## Computed mean nearest-neighbour distances in a set of crystals of four elements

The table below lists mean nearest-neighbour distances for 7 crystals of four elements, calculated with r2SCAN+D4+SOC in the unnamed code. The mean atomic mass in the table is not a result of the calculations. It follows directly from the chemical formula.

```
crystal	structure	mean atomic mass (u)	mean nearest-neighbour distance (Å)
BiSbTeSe2	Cm	123.26	2.913
GaInSeS	P-6m2	73.89	2.481
GaAgSeS	P-6m2	72.16	2.401
Mg2AlCuSe4	I-42m	56.88	2.443
Zn6P3Br2Cl	P31m	56.70	2.344
Zn6P3BrCl2	P31m	53.00	2.335
Sr2MgTeO6	Fm-3m	42.31	2.100
```

- Among these crystals the mean nearest-neighbour distance is largest for BiSbTeSe2 (2.913 Å) and smallest for Sr2MgTeO6 (2.100 Å).
- The data show that a higher mean atomic mass is usually found alongside a larger mean nearest-neighbour distance.
- Against the tendency, Mg2AlCuSe4 shows a larger mean nearest-neighbour distance than GaAgSeS (2.443 Å against 2.401 Å) together with a lower mean atomic mass (56.88 u against 72.16 u).